Band gap and effective hole mass of crystals that contain oxygen

For 8 crystals that contain oxygen, we calculated the band gap and effective hole mass with PBE in GPAW 26.7.0, and the results are collected in the table below. The crystal structures used here had previously been relaxed with r2SCAN. Mean atomic masses were taken from the formulas and are not results of the calculations.

\begin{tabular}{lrrrr}
\hline
crystal & structure & band gap (eV) & mean atomic mass (u) & hole mass (mₑ) \\
\hline
ZrSiO4 & P4/nbm & 3.369 & 30.55 & 1.89 \\
Si3CO8 & P3 & 6.338 & 18.69 & 1.69 \\
SrCaTi2O6 & Amm2 & 2.142 & 31.94 & 1.26 \\
Ba2TiPbO6 & P4/mmm & 0.840 & 62.57 & 1.23 \\
Ca2TiSnO6 & P4/mmm & 1.918 & 34.27 & 1.16 \\
MgZnGe2O4 & Cm & 1.175 & 37.37 & 0.80 \\
Hf2TiSnPb4O12 & I4mm & 2.370 & 77.22 & 0.60 \\
TaPb2BiO6 & C2/m & 1.689 & 90.03 & 0.48 \\
\hline
\end{tabular}

Among the crystals listed, the largest effective hole mass is found for ZrSiO4, at 1.89 mₑ, while TaPb2BiO6 has the smallest, at 0.48 mₑ. Crystals with a larger effective hole mass tend to have a lower mean atomic mass. For ZrSiO4 and Si3CO8, the trend does not hold: the effective hole mass is 1.89 mₑ for ZrSiO4 and 1.69 mₑ for Si3CO8, whereas the mean atomic mass is 30.55 u and 18.69 u, respectively, so the mean atomic mass of ZrSiO4 is higher. Separating the 3 crystals that contain lead from the rest gives mean effective hole masses of 0.77 mₑ and 1.36 mₑ, respectively.